We calculated the elastic constant C12 and elastic constant C44 of 18 crystals of two elements with r2SCAN+rVV10, running VASP 6.6.1, and the values are set out in the table below.

| crystal | structure | C12 (GPa) | C44 (GPa) |
|---|---|---|---|
| Tl2Te5 | I4/m | 7 | 11 |
| ZrSe2 | CdI2 type | 24 | 11 |
| InBi | zinc blende | 31 | 21 |
| InAs | Pa-3 | 39 | 32 |
| LuB6 | Pm-3m | 39 | 21 |
| HgSe | wurtzite | 48 | 10 |
| CdSe | zinc blende | 49 | 21 |
| CdS | zinc blende | 58 | 24 |
| CrSi2 | P6_422 | 76 | 172 |
| TaSi2 | P6_222 | 78 | 150 |
| ZrCd3 | Cu3Au type | 80 | 60 |
| ZrHg3 | Cu3Au type | 91 | 48 |
| TiRu | CsCl type | 123 | 97 |
| Nb3Pt | Pm-3n | 127 | 66 |
| ZrNi3 | Cu3Au type | 147 | 71 |
| GaN | zinc blende | 154 | 135 |
| HfC | zinc blende | 159 | 68 |
| ScPt3 | Cu3Au type | 175 | 129 |

- Among the crystals of the table, ScPt3 had the highest elastic constant C12, at 175 GPa, and Tl2Te5 the lowest, at 7 GPa.
- The elastic constant C44 and the elastic constant C12 went largely together: a higher elastic constant C44 usually came with a higher elastic constant C12.
- An exception was found in CrSi2 and HfC. Although the elastic constant C44 was higher for CrSi2 (172 GPa) than for HfC (68 GPa), the elastic constant C12 of CrSi2 was lower: 76 GPa against 159 GPa.
- Splitting the table into the 3 crystals that contain selenium and the rest gave mean values of the elastic constant C12 of 40 GPa and 92 GPa, respectively.